For 12 crystals of space group P-3m1 that contain sulfur, the volume per atom, density and formation energy were calculated with SIESTA at the vdW-DF-C09 level and are given in the table. The mean atomic mass is not a result of the calculations. It follows directly from the chemical formula.

| crystal | volume per atom (Å³) | density (g/cm³) | mean atomic mass (u) | formation energy (eV/atom) |
|---|---|---|---|---|
| BaAg2S2 | 23.012 | 6.0 | 83.44 | -1.11 |
| NbSn3S8 | 21.865 | 4.5 | 58.79 | -0.74 |
| Ag2PbS2 | 21.542 | 7.5 | 97.41 | -0.37 |
| Ti2Se3S | 20.246 | 5.0 | 60.78 | -1.35 |
| Zn2In2S5 | 19.251 | 5.0 | 57.86 | -0.81 |
| CdAg2S2 | 19.181 | 6.8 | 78.45 | -0.36 |
| Ga2Ge2S5 | 19.072 | 4.3 | 49.45 | -0.70 |
| Al2Ge2S5 | 18.953 | 3.5 | 39.95 | -0.89 |
| Sc2Zn2S5 | 18.362 | 3.8 | 42.33 | -1.62 |
| Zn2Ga2S5 | 17.366 | 4.6 | 47.83 | -0.85 |
| Zn2Al2S5 | 17.143 | 3.7 | 38.34 | -1.13 |
| LiMo3S6 | 16.111 | 5.0 | 48.72 | -1.06 |

For most crystals in the table, a higher mean atomic mass corresponds to a larger volume per atom. One exception is LiMo3S6. Its mean atomic mass is higher than that of Al2Ge2S5 (48.72 u against 39.95 u), but its volume per atom, 16.111 Å³, is smaller than that of Al2Ge2S5, 18.953 Å³.